# Results for crystals of space group P4mm that contain nitrogen: lattice parameter c, minimum optical phonon frequency, maximum zone-centre phonon frequency without LO shift and mean nearest-neighbour distance

You'll find 6 crystals of space group P4mm that contain nitrogen listed below together with their lattice parameter c, minimum optical phonon frequency, maximum zone-centre phonon frequency without LO shift and mean nearest-neighbour distance, each calculated with MACE-MPA-0+D3(BJ) using MACE.

| crystal | c (Å) | min. optical phonon at Γ (cm⁻¹) | max. phonon at Γ, no LO shift (cm⁻¹) | mean nearest-neighbour distance (Å) |
|---|---|---|---|---|
| TaGaPb2N4 | 8.03 | −151 | 669 | 2.090 |
| ScAl2GaN4 | 8.41 | 98 | 714 | 2.024 |
| Ca2TaGaN4 | 7.65 | 84 | 718 | 2.021 |
| Ba2TaGaN4 | 8.18 | 71 | 729 | 2.153 |
| ScAl2InN4 | 8.60 | −143 | 748 | 2.000 |
| YScAl2N4 | 8.48 | −221 | 788 | 1.973 |

Broadly, the higher the maximum zone-centre phonon frequency without LO shift, the larger the lattice parameter c, though the rule is not strict. Ca2TaGaN4 goes against this: its maximum zone-centre phonon frequency without LO shift is higher than that of TaGaPb2N4 (718 cm⁻¹ against 669 cm⁻¹), yet its lattice parameter c is smaller (7.65 Å against 8.03 Å). The 3 crystals that contain tantalum have a mean lattice parameter c of 7.95 Å, compared with 8.50 Å for the rest. The lattice parameter c is largest for ScAl2InN4, at 8.60 Å, and smallest for Ca2TaGaN4, at 7.65 Å. Where the table lists a phonon frequency below zero, the mode is in fact imaginary, so the structure would not be stable in this form. Calculations of this kind can't tell us whether all of these crystals can actually be made, and some of them exist only on paper.